The table lists work function and maximum atomic spin moment for 7 films with (110) faces that contain aluminium. All values were calculated with LDA in CP2K 2026.2. The structures were relaxed beforehand with PBEsol, a different method.

| crystal | crystal structure | film | work function (eV) | max. spin moment of an atom (μB) |
|---|---|---|---|---|
| MnAl2Cu(110) | P4/mmm | 5.9 Å | 4.74 | 3.3 |
| Mn5Al3Co10Sn2(110) | – | 10 Å, Sn at the surface | 4.66 | 3.2 |
| MnAlCo2(110) | Heusler | 4.0 Å | 4.66 | 3.0 |
| MnAl(110) | P4/mmm | 3.9 Å | 4.57 | 3.1 |
| AlFe2Co(110) | – | 8 Å, Al at the surface | 4.55 | 2.7 |
| MnAlCdCu(110) | P4mm | 8.0 Å | 4.55 | 3.7 |
| Mn2ZnAl(110) | P4/mmm | 3.8 Å | 4.38 | 3.6 |

Work function spans from 4.38 eV for Mn2ZnAl(110) to 4.74 eV for MnAl2Cu(110). So MnAl2Cu(110) has the largest work function and Mn2ZnAl(110) the smallest work function. Work function and maximum atomic spin moment do not follow each other in any clear way in this set.